Here 8 silicon vacancies in crystals that contain germanium appear with their outward shift of the neighbours and maximum shift of a host atom, each computed with MACE-MPA-0 using MACE.

```
crystal   crystal structure                                                defect  mean outward shift of neighbours (Å)  max. shift of a host atom (Å)
Si2Ge                    Cm            Si vacancy (site 8 of 8), cell of 23 atoms                                 0.181                            0.8
Si2GeC                 P3m1            Si vacancy (site 2 of 4), cell of 31 atoms                                 0.170                            0.4
MoSiGe                 I4mm                          Si vacancy, cell of 26 atoms                                −0.011                            0.2
Si5Ge                  C2/m            Si vacancy (site 3 of 3), cell of 35 atoms                                −0.209                            0.3
SiGe7                   R3m                          Si vacancy, cell of 31 atoms                                −0.283                            0.6
Si4Ge5Sn               Imm2            Si vacancy (site 1 of 2), cell of 29 atoms                                −0.546                            2.1
Si7Ge                  Amm2            Si vacancy (site 3 of 5), cell of 31 atoms                                −0.569                            2.0
Si2Ge2Sn                 Cm  Si vacancy (next to 3 Ge and 1 Si), cell of 29 atoms                                −0.584                            2.2
```

A larger outward shift of the neighbours tends to go with a smaller maximum shift of a host atom. The Si vacancy in Si2Ge and the Si vacancy in Si5Ge go against this tendency: the Si vacancy in Si2Ge has the larger outward shift of the neighbours (0.181 Å against −0.209 Å), yet its maximum shift of a host atom is larger (0.8 Å against 0.3 Å). The outward shift of the neighbours ranges from −0.584 Å for the Si vacancy in Si2Ge2Sn to 0.181 Å for the Si vacancy in Si2Ge.